Values of surface energy, ionisation energy, minimum direct gap and electron affinity for films with (11-20) faces

This table lists the surface energy, ionisation energy, minimum direct gap and electron affinity of 11 films with (11-20) faces, calculated with PBEsol in Quantum ESPRESSO.

\begin{tabular}{lrrrrrr}
\hline
crystal & crystal structure & film & surface energy (J/m²) & ionisation energy (eV) & minimum direct gap (eV) & electron affinity (eV) \\
\hline
Mg2Zn2CdS5(11-20) & R3m & 3.9 Å & 0.4 & 6.2 & 2.585 & 3.6 \\
LaAgF4(11-20) & R-3m & 8.3 Å & 0.4 & 5.4 & 2.583 & 2.9 \\
Zn4Te2SeS(11-20) & P3m1 & 10.2 Å & 0.2 & 5.3 & 1.692 & 3.6 \\
Sn2Pb3Se4S(11-20) & R3m & 4.2 Å & 0.3 & 4.7 & 1.299 & 3.4 \\
ZnHg4Se5(11-20) & R3m & 4.3 Å & 0.2 & 5.4 & 1.279 & 4.1 \\
HfSiC2(11-20) & P3m1 & 6.6 Å & 1.7 & 3.9 & 1.144 & 2.8 \\
CaAl2Si2(11-20) & P-3m1 & 4.1 Å & 1.0 & 4.4 & 0.876 & 3.7 \\
BeGeAs2(11-20) & R3m & 7.6 Å & 0.8 & 5.0 & 0.646 & 4.8 \\
HgSnN2(11-20) & P3m1 & 5.3 Å & 0.9 & 5.3 & 0.561 & 5.0 \\
InBAsN(11-20) & R3m & 6.9 Å & 0.9 & 4.8 & 0.400 & 4.5 \\
Mg5TeS4(11-20) & R-3m & 5.7 Å & 0.9 & 4.3 & 0.160 & 4.2 \\
\hline
\end{tabular}

Crystals with a higher surface energy tend to have a lower ionisation energy. HgSnN2(11-20) doesn't follow this tendency: its surface energy is higher than that of Sn2Pb3Se4S(11-20) (0.9 J/m² against 0.3 J/m²), yet its ionisation energy is higher (5.3 eV against 4.7 eV).